The density and lattice parameter a of crystals of space group P4mm that contain oxygen

In this section we look at 16 crystals of space group P4mm that contain oxygen, whose density and lattice parameter a were calculated with SCAN in VASP 6.6.1 and are given in the table below. The mean atomic mass listed in the table follows from the formula of each crystal and does not depend on the calculations.

```
crystal	mean atomic mass (u)	density (g/cm³)	a (Å)
BaTaNO2	73	8.47	4.0422
ZrTiPb2O6	65	7.93	4.0056
CaZrPb2O6	64	7.16	4.1309
SrTaNO2	63	7.74	3.9600
CaTiPb2O6	60	7.11	3.9101
HfGeO3	60	7.39	3.9896
CaTaNO2	53	6.63	3.8223
CaHfO3	53	6.54	4.0141
MgHfO3	50	6.21	3.9231
ZrTiSn2O6	47	5.79	3.9284
BaTiO3	47	5.95	3.9839
Sr2ZrTiO6	41	5.18	4.0312
KNbO3	36	4.53	4.0052
NaNbO3	33	4.28	3.9412
MgZrO3	33	3.88	3.9194
LiNbO3	30	3.84	3.9263
```

Of the crystals in the table, BaTaNO2 has the highest density, 8.47 g/cm³, and LiNbO3 the lowest, 3.84 g/cm³. On the whole, crystals with a higher mean atomic mass also tend to have a higher density, although the trend is not without exceptions. Looking closely, CaZrPb2O6 and SrTaNO2 do not fit the pattern. The mean atomic mass is 64 u for CaZrPb2O6 and 63 u for SrTaNO2, while the density is 7.16 g/cm³ for CaZrPb2O6 and 7.74 g/cm³ for SrTaNO2, so the density of CaZrPb2O6 is lower. Although the atoms of CaZrPb2O6 are heavier, it is the less dense of the two, because they take up more room: 14.87 Å³ per atom against 13.50 Å³ for SrTaNO2. Since density is the mean atomic mass divided by the volume per atom, this larger volume accounts for the result. For the 3 crystals that contain niobium, the mean density is 4.22 g/cm³, and for all the others it is 6.61 g/cm³.